# Crystals that contain oxygen compared by net spin moment per atom and formation energy

The values below are calculated with PBEsol in Quantum ESPRESSO and cover the net spin moment per atom and formation energy of 12 crystals that contain oxygen.

```json
[
  {"crystal": "TiVO4", "structure": "P-42_1m", "net moment per atom (μB)": 0.17, "formation energy (eV/atom)": -2.775},
  {"crystal": "Zr2Ni3Pb2O8", "structure": "I4/mmm", "net moment per atom (μB)": 0.00, "formation energy (eV/atom)": -1.644},
  {"crystal": "ZnCuO2", "structure": "I4_1/amd", "net moment per atom (μB)": 0.11, "formation energy (eV/atom)": -0.884},
  {"crystal": "BaMoP2O8", "structure": "C2/m", "net moment per atom (μB)": 0.17, "formation energy (eV/atom)": -2.443},
  {"crystal": "HfTi2VO8", "structure": "P2", "net moment per atom (μB)": 0.08, "formation energy (eV/atom)": -3.039},
  {"crystal": "Ba2CaFeO4", "structure": "Pmmm", "net moment per atom (μB)": 0.43, "formation energy (eV/atom)": -2.213},
  {"crystal": "SrFeCuO3", "structure": "P2/m", "net moment per atom (μB)": 0.50, "formation energy (eV/atom)": -1.591},
  {"crystal": "Sr2TiMnO6", "structure": "P4/mmm", "net moment per atom (μB)": 0.30, "formation energy (eV/atom)": -2.823},
  {"crystal": "Li2IrO3", "structure": "C2/m", "net moment per atom (μB)": 0.17, "formation energy (eV/atom)": -1.095},
  {"crystal": "TiNbO4", "structure": "P2_1/c", "net moment per atom (μB)": 0.02, "formation energy (eV/atom)": -2.881},
  {"crystal": "ZrCuWO6", "structure": "P4_2nm", "net moment per atom (μB)": 0.11, "formation energy (eV/atom)": -2.185},
  {"crystal": "TiTaN2O", "structure": "Fmmm", "net moment per atom (μB)": 0.18, "formation energy (eV/atom)": -1.350}
]
```

The formation energy ranges from -3.039 eV/atom for HfTi2VO8 to -0.884 eV/atom for ZnCuO2. Across the table, the formation energy does not follow the net spin moment per atom in any clear way. Crystals that contain titanium, 5 in number, reach a mean formation energy of -2.574 eV/atom, while the others reach -1.722 eV/atom.